Energy above the bulk, mean nearest-neighbour distance and minimum direct gap of single layers

Calculated energy above the bulk, mean nearest-neighbour distance and minimum direct gap of 9 single layers. Method PBE+D3(BJ), program VASP.

| crystal | energy above the bulk (J/m²) | mean nearest-neighbour distance (Å) | minimum direct gap (eV) |
|---|---|---|---|
| Ta2GaBiSe8 | 0.414 | 2.54 | 0.511 |
| Al2GaInSe6 | 0.434 | 2.44 | 0.522 |
| ZrHfSe6 | 0.437 | 2.56 | 0.520 |
| W3MoS8 | 0.547 | 2.41 | 1.831 |
| AlCl3 | 0.184 | 2.33 | 5.548 |
| Sn5SeS9 | 0.329 | 2.59 | 1.150 |
| ZrPtSe2S2 | 0.496 | 2.48 | 0.881 |
| TaNbMo2O11 | 0.473 | 1.81 | 2.519 |
| Sn3PbO4 | 0.535 | 2.22 | 2.767 |

- Minimum direct gap is largest for AlCl3 (5.548 eV) and smallest for Ta2GaBiSe8 (0.511 eV).
- Mostly, a crystal with a larger minimum direct gap has a smaller mean nearest-neighbour distance.
- For AlCl3 the minimum direct gap is larger than for TaNbMo2O11 (5.548 eV, 2.519 eV), but the mean nearest-neighbour distance is larger (2.33 Å, 1.81 Å).
- The same holds for Sn5SeS9 against Ta2GaBiSe8, where the minimum direct gap is larger for Sn5SeS9 (1.150 eV against 0.511 eV) while the mean nearest-neighbour distance is larger (2.59 Å against 2.54 Å).
- The 5 crystals that contain selenium have a mean minimum direct gap of 0.717 eV, the others 3.166 eV.